Results for crystals of space group P6/mmm: mean nearest-neighbour distance and density

Below you find the mean nearest-neighbour distance and density for 7 crystals of space group P6/mmm. The numbers are calculated values. We used PET-OMat-S in UPET. Mean atomic mass comes straight from the chemical formula, not from the calculations.

```
crystal   mean nearest-neighbour distance (Å)  mean atomic mass (u)  density (g/cm³)
BaPd5                                   2.816                   112             9.32
TiCo6Ge6                                2.448                    64             8.24
DyGa2                                   2.684                   101             7.96
Zn                                      2.613                    65             7.03
LaZn5                                   2.746                    78             7.01
SrCu5                                   2.607                    68             6.98
KAs4IO6                                 2.111                    47             3.91
```

The mean nearest-neighbour distance spans a range from 2.111 Å for KAs4IO6 to 2.816 Å for BaPd5. Crystals with a higher mean atomic mass tend to have a larger mean nearest-neighbour distance as well. DyGa2 and LaZn5 break the pattern. DyGa2 has the higher mean atomic mass, at 101 u against 78 u. Its mean nearest-neighbour distance, 2.684 Å, is smaller than the 2.746 Å of LaZn5.